For 12 crystals that contain oxygen I calculated the degree of spin polarisation near the Fermi level, density of states near the Fermi level and net spin moment per atom with LAK, running the calculations in VASP. The table lists the results. All structures come from an earlier relaxation with PBEsol, and I used them as they were. Note on the mean atomic mass: it is derived from the formula, not from the calculations.

```
crystal           structure  degree of spin polarisation (%)  DOS within 0.2 eV of the Fermi level (states/eV per atom)  mean atomic mass (u)  net moment per atom (μB)
SrRuO3     cubic perovskite                             65.8                                                      0.226                 47.34                       0.4
SrCaRu2O6             I-42m                             99.4                                                      0.260                 42.58                       0.4
LuScNiO4               I4mm                              6.6                                                      0.087                 48.95                       0.3
Fe2O3                  R-3c                             33.5                                                      0.796                 31.94                       1.0
SrRuO3               I4/mcm                             90.4                                                      0.238                 47.34                       0.4
MnMoB2O6                R-3                            100.0                                                      0.241                 26.85                       0.7
Sr2Ir2O5             P4/mmm                             77.5                                                      0.294                 71.07                       0.2
YFeO3                  R-3c                              6.9                                                      0.194                 38.55                       1.0
FeCoO2               P4/mmm                            100.0                                                      0.410                 36.69                       1.8
Ba2FeWO6              Fm-3m                            100.0                                                      0.191                 61.03                       0.4
CoO               rock salt                            100.0                                                      1.736                 37.47                       1.5
AlRuBi2O6               R-3                            100.0                                                      0.408                 64.20                       0.1
```

In this table FeCoO2 reaches the largest net spin moment per atom, 1.8 μB, while AlRuBi2O6 has the smallest net spin moment per atom, 0.1 μB. Crystals with a larger net spin moment per atom mostly have a lower mean atomic mass. Compare CoO with MnMoB2O6. With 1.5 μB against 0.7 μB, CoO has a larger net spin moment per atom, yet its mean atomic mass of 37.47 u is higher than the 26.85 u of MnMoB2O6. The 4 crystals that contain iron have a mean net spin moment per atom of 1.1 μB, the others one of 0.5 μB.